### Ionisation energy, electron affinity and band gap of films with (110) faces

Take 14 films with (110) faces. Their ionisation energy, electron affinity and band gap were worked out with PBE+D4 in VASP 6.6.1, and that is what the table shows. Before any of this, the structures had been relaxed with a different method, PBEsol.

| crystal | crystal structure | film | ionisation energy (eV) | electron affinity (eV) | band gap (eV) |
|---|---|---|---|---|---|
| In2PN(110) | – | 8 Å, N at the surface | 4.8 | 4.575 | 0.213 |
| Ga5In2N7(110) | – | 11 Å, In at the surface | 4.7 | 4.420 | 0.233 |
| In2SbP(110) | – | 8 Å, Sb at the surface | 4.2 | 3.706 | 0.505 |
| In2AsP(110) | – | 9 Å, P at the surface | 5.1 | 4.173 | 0.921 |
| In2O3(110) | C2/m | 12.7 Å | 5.9 | 4.961 | 0.987 |
| MgZnO2(110) | P4/mmm | 8.5 Å | 4.5 | 3.189 | 1.281 |
| Ga5B2N7(110) | – | 11 Å, B at the surface | 6.2 | 4.882 | 1.324 |
| GaN(110) | – | 11 Å, Ga at the surface | 5.8 | 4.176 | 1.576 |
| ZnSe(110) | zinc blende | 6.0 Å | 5.6 | 3.631 | 1.993 |
| RbI(110) | CsCl type | 15.4 Å | 4.9 | 1.685 | 3.246 |
| Si2N2O(110) | Cmc2_1 | 4.7 Å | 6.8 | 3.392 | 3.376 |
| RbBr(110) | CsCl type | 14.4 Å | 5.0 | 1.428 | 3.591 |
| CaSO4(110) | F-43m | 9.0 Å | 6.6 | 2.615 | 4.035 |
| Rb2IBr(110) | P4/mmm | 17.7 Å | 5.7 | 1.630 | 4.071 |

Of all the crystals here, the electron affinity is largest for In2O3(110) (4.961 eV) and smallest for RbBr(110) (1.428 eV). Looking across the table, a larger electron affinity tends to come with a smaller band gap. An exception is Ga5B2N7(110): its electron affinity is larger than that of In2SbP(110) (4.882 eV against 3.706 eV), yet its band gap is larger (1.324 eV against 0.505 eV). Averaged over the 3 crystals that contain rubidium, the electron affinity is 1.581 eV. For the remaining ones it is 3.975 eV.